**Computed mean nearest-neighbour distance and work function of films with (010) faces that contain phosphorus**

Computed values of the mean nearest-neighbour distance and work function are given for 6 films with (010) faces that contain phosphorus. We used r2SCAN within VASP.

| crystal | crystal structure | film | mean nearest-neighbour distance (Å) | work function (eV) |
|---|---|---|---|---|
| MoP2(010) | Cmc2_1 | 5.6 Å | 2.28 | 4.911 |
| TaNbP2(010) | Imm2 | 6.7 Å | 2.44 | 4.848 |
| TiMoP2(010) | Imm2 | 8.2 Å | 2.41 | 4.647 |
| MoAsP(010) | Cmc2_1 | 5.7 Å | 2.40 | 4.928 |
| TaNbAsP(010) | Pc | 4.8 Å | 2.52 | 4.642 |
| TaNb3As2P2(010) | Cm | 5.1 Å | 2.46 | 4.457 |

Crystals with a larger mean nearest-neighbour distance tend to have a smaller work function. The trend is not strict. Compare TaNbP2(010) with TiMoP2(010). The mean nearest-neighbour distance is larger for TaNbP2(010) (2.44 Å against 2.41 Å). The work function is larger for TaNbP2(010) (4.848 eV against 4.647 eV). The mean nearest-neighbour distance reaches its maximum of 2.52 Å for TaNbAsP(010). Its minimum, 2.28 Å, belongs to MoP2(010).